Listed below are 9 crystals of space group C2/m, each with its shear modulus, mean nearest-neighbour distance and longitudinal speed of sound as calculated with SevenNet-0 in SevenNet.

\begin{tabular}{lrrr}
\hline
crystal & shear modulus (GPa) & mean nearest-neighbour distance (Å) & longitudinal speed of sound (km/s) \\
\hline
Zn6Te5Se & 18 & 2.785 & 3.4 \\
Zn4Te2SeS & 21 & 2.699 & 4.0 \\
Mg4Te2SeS & 25 & 2.778 & 4.6 \\
Ge2OF5 & 23 & 1.851 & 4.7 \\
Hf4CN3 & 109 & 2.264 & 5.5 \\
Sr4GeSnO8 & 55 & 2.114 & 5.7 \\
Mg5HgO6 & 57 & 2.128 & 6.4 \\
Li3AlGa2O6 & 66 & 2.004 & 7.0 \\
Ca2ZrRuO6 & 59 & 2.091 & 7.0 \\
\hline
\end{tabular}

The mean nearest-neighbour distance ranges from 1.851 Å for Ge2OF5 to 2.785 Å for Zn6Te5Se. A higher longitudinal speed of sound is, for the most part, accompanied by a smaller mean nearest-neighbour distance. An exception appears with Mg5HgO6 and Ge2OF5. Although Mg5HgO6 has the higher longitudinal speed of sound (6.4 km/s against 4.7 km/s), its mean nearest-neighbour distance of 2.128 Å is larger than the 1.851 Å of Ge2OF5.